We calculated effective hole mass, band gap and volume per atom for 11 crystals of three elements with PW91, using Quantum ESPRESSO 7.5, and put the results in the table below.

```json
[
  {"crystal": "BaLiBi (P-6m2)", "hole mass (mₑ)": 0.1, "band gap (eV)": 0.40, "volume per atom (Å³)": 33.876},
  {"crystal": "MgSnAs2 (I-42d)", "hole mass (mₑ)": 0.1, "band gap (eV)": 0.37, "volume per atom (Å³)": 28.504},
  {"crystal": "Ga2AsP (P-4m2)", "hole mass (mₑ)": 0.1, "band gap (eV)": 0.77, "volume per atom (Å³)": 22.210},
  {"crystal": "MgSiAs2 (I-42d)", "hole mass (mₑ)": 0.2, "band gap (eV)": 1.27, "volume per atom (Å³)": 24.071},
  {"crystal": "Al2SbP (P-4m2)", "hole mass (mₑ)": 0.2, "band gap (eV)": 0.65, "volume per atom (Å³)": 25.079},
  {"crystal": "Zn3SeS2 (P3m1)", "hole mass (mₑ)": 0.3, "band gap (eV)": 1.41, "volume per atom (Å³)": 21.139},
  {"crystal": "InBN2 (P3m1)", "hole mass (mₑ)": 0.4, "band gap (eV)": 0.80, "volume per atom (Å³)": 10.669},
  {"crystal": "ScAlN2 (R-3m)", "hole mass (mₑ)": 0.5, "band gap (eV)": 0.83, "volume per atom (Å³)": 9.973},
  {"crystal": "VCu3Se4 (P-43m)", "hole mass (mₑ)": 0.6, "band gap (eV)": 0.82, "volume per atom (Å³)": 22.186},
  {"crystal": "NbCu3Se4 (P-43m)", "hole mass (mₑ)": 0.6, "band gap (eV)": 1.37, "volume per atom (Å³)": 23.143},
  {"crystal": "LuNbO4 (P-4m2)", "hole mass (mₑ)": 1.6, "band gap (eV)": 1.82, "volume per atom (Å³)": 11.196}
]
```

If you split off the 3 crystals that contain arsenic, their average effective hole mass is 0.1 mₑ, compared with 0.5 mₑ for the others. In most cases, a crystal with a larger effective hole mass also has a larger band gap. It doesn't hold for VCu3Se4 compared with Zn3SeS2. Its effective hole mass is larger (0.6 mₑ against 0.3 mₑ), yet its band gap, at 0.82 eV, is smaller than that of Zn3SeS2, at 1.41 eV.